We ran SevenNet-l3i5 calculations in SevenNet for 11 crystals of space group Immm, and the table shows the resulting maximum zone-centre phonon frequency without LO shift, formation energy and minimum optical phonon frequency.

```
crystal    max. phonon at Γ, no LO shift (cm⁻¹)  formation energy (eV/atom)  min. optical phonon at Γ (cm⁻¹)
CrGe2Se3                                    172                      -0.209                           -74.06
KNa2Cl3                                     190                      -1.878                            63.34
NiPd2Si6                                    336                      -0.286                            65.59
Mg2CuO3                                     467                      -1.914                           159.92
WMo3Si8                                     474                      -0.476                           101.23
Mg2HgO3                                     485                      -1.719                            25.23
V2CrN3                                      501                      -0.850                          -134.40
Hf3V2N5                                     513                      -1.460                            54.64
Ti2CrN3                                     553                      -1.294                            67.25
Ta2NbV2C5                                   670                      -0.483                            89.83
RuGe3O8                                     765                      -1.398                           137.91
```

If you compare formation energy with minimum optical phonon frequency row by row, no consistent trend shows up. If you split the table, the 3 crystals that contain oxygen come to a mean formation energy of -1.677 eV/atom, compared with -0.867 eV/atom for the rest.

Some entries in the phonon table may be negative. These are imaginary frequencies, and their presence means that the structure is not stable in this form.